Effective electron mass and lattice parameter a across crystals of space group P-43m that contain arsenic

The table lists effective electron mass and lattice parameter a for 9 crystals of space group P-43m that contain arsenic, calculated at the r2SCAN level with the unnamed plane-wave code.

```json
[
  {"crystal": "Mg3Cd3As4", "electron mass (mₑ)": 0.05, "a (Å)": 6.249},
  {"crystal": "Na4Zn4AsP3", "electron mass (mₑ)": 0.07, "a (Å)": 6.119},
  {"crystal": "Al4Sb3As", "electron mass (mₑ)": 0.18, "a (Å)": 6.052},
  {"crystal": "Li4Zn4As3P", "electron mass (mₑ)": 0.30, "a (Å)": 5.855},
  {"crystal": "Mg4Cu4AsP3", "electron mass (mₑ)": 0.37, "a (Å)": 5.845},
  {"crystal": "Al4SbAs3", "electron mass (mₑ)": 0.20, "a (Å)": 5.804},
  {"crystal": "V4Fe4Bi3As", "electron mass (mₑ)": 0.69, "a (Å)": 5.788},
  {"crystal": "Li4Zn4AsP3", "electron mass (mₑ)": 0.30, "a (Å)": 5.755},
  {"crystal": "V4Fe4BiAs3", "electron mass (mₑ)": 0.61, "a (Å)": 5.574}
]
```

The effective electron mass ranges from 0.05 mₑ for Mg3Cd3As4 to 0.69 mₑ for V4Fe4Bi3As. Crystals with a larger lattice parameter a mostly have a smaller effective electron mass. Counter to this, the effective electron mass of Li4Zn4As3P (0.30 mₑ) is larger than that of Al4SbAs3 (0.20 mₑ), although Li4Zn4As3P has the larger lattice parameter a (5.855 Å against 5.804 Å). Despite similar lattice parameters a, 5.804 Å and 5.788 Å, the effective electron mass of Al4SbAs3 (0.20 mₑ) differs clearly from that of V4Fe4Bi3As (0.69 mₑ).